**Crystals that contain caesium, band gaps**

The band gaps in this table come from vdW-DF calculations in SIESTA and cover 7 crystals that contain caesium. I used structures that had already been relaxed with r2SCAN. The mean atomic mass column comes from the chemical formula alone.

```
crystal    structure  band gap (eV)  mean atomic mass (u)
CsLaPb2O6     P4/mmm           0.00                 78.22
Cs2TiI5Br       I4mm           0.82                114.23
Cs2TeI6        Fm-3m           1.30                128.31
CsLaSn2O6     P4/mmm           0.92                 60.52
Cs2SiI5Br       I4mm           0.35                112.03
Cs2SnI5Br       I4mm           0.23                122.10
Cs2PbI5Br       I4mm           0.00                131.94
```

In this set, band gap and mean atomic mass do not seem to be related in any clear way.